The table below covers 12 crystals that contain selenium. The mean nearest-neighbour distance and density in it were calculated with r2SCAN, using VASP 6.6.1. The mean atomic mass column is just worked out from the formula of each crystal.

| crystal | structure | mean nearest-neighbour distance (Å) | mean atomic mass (u) | density (g/cm³) |
|---|---|---|---|---|
| Pb2TeSe | P3m1 | 3.0076 | 155 | 6.403 |
| Pb2TeSe | R3m | 2.9414 | 155 | 6.169 |
| Ge3Te2Se | I4/mmm | 2.8751 | 92 | 6.072 |
| In2SnSe4 | I-4m2 | 2.7044 | 95 | 5.978 |
| Mg4Hg2Te4SeS | C2 | 2.6665 | 93 | 4.964 |
| ZrHfSe4 | P-4m2 | 2.6622 | 98 | 6.785 |
| VSe | Cmcm | 2.6371 | 65 | 5.841 |
| Na3VSe4 | I-43m | 2.5572 | 54 | 3.666 |
| TiSe2 | P4_2/nmc | 2.5541 | 69 | 5.315 |
| MgZnSe2 | P-6m2 | 2.5090 | 62 | 4.372 |
| Zn4SeS3 | Cm | 2.3430 | 55 | 4.465 |
| Cs2SeBrF6 | Fm-3m | 2.3068 | 54 | 3.998 |

For mean nearest-neighbour distance, the two ends are Pb2TeSe (P3m1) at 3.0076 Å and Cs2SeBrF6 at 2.3068 Å. If you sort by mean atomic mass, you'll see that the mean nearest-neighbour distance mostly goes up along with it, so a higher mean atomic mass tends to come with a larger mean nearest-neighbour distance. Not every crystal fits, though. ZrHfSe4 has a mean atomic mass of 98 u against 92 u for Ge3Te2Se, but its mean nearest-neighbour distance, at 2.6622 Å, is smaller than the 2.8751 Å of Ge3Te2Se.